# The minimum optical phonon frequency, volume per atom and longitudinal speed of sound of crystals that contain gallium

For 14 crystals that contain gallium we have calculated the minimum optical phonon frequency, volume per atom and longitudinal speed of sound with MACE-MPA-0, using MACE, and the results are collected in the following table.

<table>
<tr><th>crystal</th><th>structure</th><th>min. optical phonon at Γ (cm⁻¹)</th><th>volume per atom (Å³)</th><th>longitudinal speed of sound (km/s)</th></tr>
<tr><td>ScAl6GaN8</td><td>C2/m</td><td>144.43</td><td>9.1</td><td>9.8</td></tr>
<tr><td>Sc2GaIn2N5</td><td>R3m</td><td>71.38</td><td>11.8</td><td>6.8</td></tr>
<tr><td>AlGaPN</td><td>Cm</td><td>77.89</td><td>15.4</td><td>6.6</td></tr>
<tr><td>ScNbGa2</td><td>Pmmm</td><td>79.75</td><td>17.3</td><td>5.4</td></tr>
<tr><td>La2GaNi8Cu</td><td>P-6m2</td><td>60.42</td><td>14.8</td><td>4.9</td></tr>
<tr><td>Al2Ga2Sb3As</td><td>P-4m2</td><td>55.87</td><td>28.3</td><td>4.4</td></tr>
<tr><td>GaFeBi2O6</td><td>R3</td><td>83.34</td><td>12.9</td><td>4.3</td></tr>
<tr><td>LaGaGe</td><td>P-6m2</td><td>-76.91</td><td>23.5</td><td>4.3</td></tr>
<tr><td>GaCd4AgO6</td><td>P2/m</td><td>-103.79</td><td>13.1</td><td>4.0</td></tr>
<tr><td>GaIn5As6</td><td>Cm</td><td>40.95</td><td>28.7</td><td>3.9</td></tr>
<tr><td>GaInCdS4</td><td>P222</td><td>53.69</td><td>25.3</td><td>3.9</td></tr>
<tr><td>AlGaIn2Sb4</td><td>Pmm2</td><td>45.45</td><td>32.8</td><td>3.8</td></tr>
<tr><td>GaInTe2</td><td>P4/mmm</td><td>25.92</td><td>28.5</td><td>3.3</td></tr>
<tr><td>GaInBiP</td><td>P3m1</td><td>45.93</td><td>30.1</td><td>3.1</td></tr>
</table>

In the table, ScAl6GaN8 has the highest minimum optical phonon frequency and GaCd4AgO6 the lowest, with values of 144.43 cm⁻¹ and -103.79 cm⁻¹ respectively. On the whole, crystals with a higher longitudinal speed of sound also tend to have a higher minimum optical phonon frequency, although the trend is not without exceptions. GaCd4AgO6 is one case that doesn't fit. Its longitudinal speed of sound of 4.0 km/s is higher than the 3.1 km/s of GaInBiP. Its minimum optical phonon frequency of -103.79 cm⁻¹ is lower than the 45.93 cm⁻¹ of GaInBiP. If we separate out the 3 crystals that contain scandium, their mean minimum optical phonon frequency comes to 98.52 cm⁻¹, compared with 28.07 cm⁻¹ for the others. In the table of phonon frequencies, a negative entry should be read as an imaginary frequency, and an imaginary frequency tells us that the structure is not stable in this form.